### Computed formation energy, volume per atom, density and longitudinal speed of sound for crystals of two elements

For 17 crystals of two elements, the following table gives the formation energy, volume per atom, density and longitudinal speed of sound as calculated with PBE+D3(BJ) in the unnamed code.

| crystal | formation energy (eV/atom) | volume per atom (Å³) | density (g/cm³) | longitudinal speed of sound (km/s) |
|---|---|---|---|---|
| Si3As4 (P-43m) | -0.0070 | 21.09 | 4.3 | 5.30 |
| Ge3As4 (P-43m) | 0.0245 | 22.92 | 5.4 | 4.23 |
| CdSe (wurtzite) | -0.5533 | 28.56 | 5.6 | 3.49 |
| TeSe3 (P3_121) | 0.0107 | 26.49 | 5.7 | 2.96 |
| InSe (rock salt) | -0.4544 | 24.88 | 6.5 | 3.49 |
| ZrTe2 (Pa-3) | -0.5917 | 29.41 | 6.5 | 3.83 |
| CdSe (NiAs type) | -0.4664 | 22.91 | 6.9 | 3.53 |
| CdSe (rock salt) | -0.5007 | 22.58 | 7.0 | 3.96 |
| FeSe2 (Pnnm) | -0.4468 | 16.09 | 7.4 | 6.01 |
| FeSe2 (Pa-3) | -0.4320 | 15.54 | 7.6 | 6.11 |
| RuSe2 (Pa-3) | -0.4841 | 17.44 | 8.2 | 5.91 |
| TaSe2 (Pa-3) | -0.3481 | 21.10 | 8.9 | 4.24 |
| PtSe2 (Pa-3) | -0.2150 | 19.48 | 10.0 | 4.14 |
| PtTe2 (CdI2 type) | -0.3921 | 24.14 | 10.3 | 3.52 |
| AgRu3 (Cu3Au type) | 0.6103 | 14.28 | 11.9 | 5.85 |
| PdBi2 (I4/mmm) | -0.2406 | 24.05 | 12.1 | 2.89 |
| PdRu3 (Cu3Au type) | 0.2330 | 13.73 | 12.4 | 6.53 |

On the whole, crystals with a higher longitudinal speed of sound have a smaller volume per atom, though not every pair follows this. ZrTe2 goes against this: its longitudinal speed of sound is higher than that of PdBi2 (3.83 km/s against 2.89 km/s), yet its volume per atom is larger (29.41 Å³ against 24.05 Å³). No crystal here goes above the longitudinal speed of sound of PdRu3, which is 6.53 km/s, or below that of PdBi2, which is 2.89 km/s. The mean longitudinal speed of sound is 6.10 km/s among the 3 crystals that contain ruthenium, compared with 4.12 km/s among the rest.